Computed density and volume per atom of crystals of space group P6_3mc

The data cover 10 crystals of space group P6_3mc. Their density and volume per atom were computed in VASP 6.6.1 at the LDA level. No calculation was needed for the mean atomic mass. The formula determines it.

| crystal | mean atomic mass (u) | density (g/cm³) | volume per atom (Å³) |
|---|---|---|---|
| PbS | 119.6 | 7.8 | 25.4 |
| CdSe | 95.7 | 5.8 | 27.3 |
| ZnS | 48.7 | 4.3 | 18.6 |
| GaN | 41.9 | 6.3 | 11.1 |
| NaFeN | 30.9 | 4.3 | 12.0 |
| ScAl3N4 | 22.7 | 3.4 | 11.1 |
| AlN | 20.5 | 3.3 | 10.2 |
| SiC | 20.0 | 3.3 | 10.2 |
| BN | 12.4 | 3.6 | 5.8 |
| C | 12.0 | 2.3 | 8.7 |

PbS has the highest density, with 7.8 g/cm³. C has the lowest, with 2.3 g/cm³. Crystals with a higher mean atomic mass mostly have a higher density as well. This is a tendency, and exceptions occur.

AlN and BN go against this tendency. AlN has the higher mean atomic mass of the two (20.5 u against 12.4 u). Yet its density is lower (3.3 g/cm³ against 3.6 g/cm³). Density is mean atomic mass over volume per atom. AlN has heavier atoms than BN. Its volume per atom is larger, at 10.2 Å³ against 5.8 Å³. This outweighs the mass, so AlN is less dense.